# Computed band gaps for a set of crystals that contain selenium

Calculations with TASK in GPAW supply the band gaps of the 12 crystals that contain selenium gathered in the following table. All structures had first been relaxed with r2SCAN. Only the mean atomic mass was not calculated, since it follows directly from the formula.

```
crystal              band gap (eV)  mean atomic mass (u)
Cd2Hg2Te3Se (P3m1)             0.3                 136.0
Hg4Se3S (P-43m)                0.0                 133.9
ScTlSe2 (R-3m)                 1.5                 101.8
Ag2Se (Cmcm)                   1.3                  98.2
Zn4Te3Se (P-4m2)               2.4                  90.4
MnCdSe2 (Cm)                   2.4                  81.3
GaSe (I4/mcm)                  0.6                  74.3
Mg4Te3Se (P-4m2)               4.2                  69.9
AlCuSe2 (R3m)                  0.4                  62.1
Al4Cu2AsPSe4 (C222)            1.7                  54.7
K2Se (antifluorite)            4.7                  52.4
MgZn3SeS3 (Pm)                 3.7                  49.4
```

Crystals with a larger band gap mostly have a lower mean atomic mass. One exception is Zn4Te3Se: its band gap is larger than that of AlCuSe2 (2.4 eV against 0.4 eV), yet its mean atomic mass, 90.4 u, is higher than that of AlCuSe2, 62.1 u. Another counterexample involves ScTlSe2 and GaSe. The band gap of ScTlSe2 is larger, at 1.5 eV against 0.6 eV for GaSe, whereas its mean atomic mass, 101.8 u, is higher than that of GaSe, 74.3 u. At the top of the range in band gap stands K2Se with 4.7 eV, while Hg4Se3S, with 0.0 eV, sits at the bottom. As with any calculations of this type, they do not establish that all of these crystals can be made, and some exist only on paper.